Covered here: 12 films with (001) faces, each with its mean nearest-neighbour distance and surface energy as calculated by SevenNet-l3i5 in SevenNet 0.13.0.

| crystal | crystal structure | film | mean nearest-neighbour distance (Å) | surface energy (J/m²) |
|---|---|---|---|---|
| LiGaO2(001) | P4_12_12 | 4.8 Å | 1.84 | 1.30 |
| MnS(001) | rock salt | 10.2 Å | 2.55 | 0.21 |
| PtSi(001) | Pnma | 11.9 Å | 2.45 | 1.29 |
| IrSi(001) | P2_13 | 4.7 Å | 2.41 | 0.91 |
| LuN(001) | rock salt | 4.7 Å | 2.25 | 1.10 |
| HfTiO4(001) | P-42_1m | 18.5 Å | 1.94 | 1.77 |
| Co3Cu2(001) | C2/m | 3.9 Å | 2.40 | 1.63 |
| NiP2(001) | C2/c | 14.5 Å | 2.18 | 1.00 |
| TiO2(001) | Pbcn | 7.3 Å | 1.85 | 1.06 |
| LuS(001) | rock salt | 5.3 Å | 2.68 | 0.52 |
| K3BrCl2(001) | Immm | 6.9 Å | 3.20 | 0.28 |
| HfN(001) | rock salt | 4.5 Å | 2.13 | 1.35 |

Values of mean nearest-neighbour distance range from 1.84 Å for LiGaO2(001) up to 3.20 Å for K3BrCl2(001). Crystals with a larger mean nearest-neighbour distance mostly have a lower surface energy, though there are exceptions. Co3Cu2(001) and TiO2(001) run against this tendency: Co3Cu2(001) has the larger mean nearest-neighbour distance of the two (2.40 Å against 1.85 Å), yet its surface energy is higher (1.63 J/m² against 1.06 J/m²). PtSi(001) is another exception: its mean nearest-neighbour distance is larger than that of NiP2(001) (2.45 Å vs. 2.18 Å), yet its surface energy is higher (1.29 J/m² vs. 1.00 J/m²). For IrSi(001) and Co3Cu2(001), the mean nearest-neighbour distance hardly differs (2.41 Å against 2.40 Å), while the surface energy does (0.91 J/m² against 1.63 J/m²).